**Work function and density of states near the Fermi level for a set of single layers that contain sulfur**

The table below holds the work function and density of states near the Fermi level for 9 single layers that contain sulfur. All values are computed with LDA in GPAW. All structures come from an earlier relaxation with PBE, and I used them as they were.

\begin{tabular}{lrr}
\hline
crystal & work function (eV) & DOS within 0.2 eV of the Fermi level (states/eV per atom) \\
\hline
Nb2ReMoS8 & 6.08 & 0.31 \\
TiReS4 & 6.07 & 0.31 \\
Nb2MoSnS8 & 6.16 & 0.41 \\
TaMoS4 & 6.18 & 0.45 \\
NbMoS4 & 6.25 & 0.48 \\
ReWS4 & 4.60 & 0.54 \\
ZrTiVS6 & 6.08 & 0.55 \\
V2WS6 & 6.15 & 0.57 \\
ZrTiWS6 & 5.76 & 0.59 \\
\hline
\end{tabular}

The work function ranges from 4.60 eV for ReWS4 up to 6.25 eV for NbMoS4. The work function and the density of states near the Fermi level appear unrelated in this set of crystals. Of the crystals in the table, 3 contain tungsten. Their mean work function is 5.50 eV, while the others average 6.14 eV.